The minimum direct gaps shown below were computed for 12 crystals of space group Cmcm using PBEsol in Quantum ESPRESSO. All calculations start from crystal structures that were first relaxed with PBE. Note that the mean atomic mass is determined by the composition, not by the calculations.

| crystal | mean atomic mass (u) | minimum direct gap (eV) |
|---|---|---|
| CaMgF4 | 23 | 5.7 |
| K2CuAs | 54 | 1.1 |
| NaHO | 13 | 2.8 |
| YAl2N3 | 31 | 2.0 |
| Y2TiO5 | 38 | 3.3 |
| WO3 | 58 | 1.6 |
| Y2ZrO5 | 44 | 4.4 |
| Si | 28 | 0.5 |
| CsYCdSe3 | 95 | 2.0 |
| MgHf2O5 | 58 | 4.8 |
| TaSbO5 | 55 | 1.0 |
| YGa2N3 | 45 | 0.6 |

Of all entries, CaMgF4 shows the largest minimum direct gap and Si the smallest. The mean atomic mass does not follow the minimum direct gap in any recognizable way across these crystals.